## Calculated band gap, lattice parameter a and density of crystals of space group P6_3mc

The band gap, lattice parameter a and density of 7 crystals of space group P6_3mc are listed in the table below. All values were calculated with PBE+D3 in SIESTA. As is common for PBE+D3, the calculated band gaps are expected to be smaller than measured ones.

| crystal | band gap (eV) | a (Å) | density (g/cm³) |
|---|---|---|---|
| LiZnSb | 0.25 | 4.460 | 5.3 |
| In3As2P | 0.00 | 4.294 | 5.2 |
| CdI2 | 2.25 | 4.260 | 5.6 |
| GaTe | 0.35 | 4.153 | 5.2 |
| GaSe | 0.67 | 3.840 | 4.8 |
| Ga2SeS | 1.01 | 3.732 | 4.4 |
| GaS | 1.58 | 3.629 | 3.8 |

A broad positive relation between lattice parameter a and density is seen: the crystals with a larger lattice parameter a mostly show a higher density. One deviation is seen for LiZnSb compared with CdI2: the lattice parameter a is larger for LiZnSb (4.460 Å) than for CdI2 (4.260 Å), whereas the density of LiZnSb (5.3 g/cm³) is lower than that of CdI2 (5.6 g/cm³). The 4 crystals that contain gallium have a mean lattice parameter a of 3.838 Å, compared with 4.338 Å for the remaining crystals. The lattice parameter a is largest for LiZnSb (4.460 Å) and smallest for GaS (3.629 Å). In the sequence GaS 3.629 Å, GaSe 3.840 Å, GaTe 4.153 Å, only one element changes, moving down its group, and the lattice parameter a increases throughout.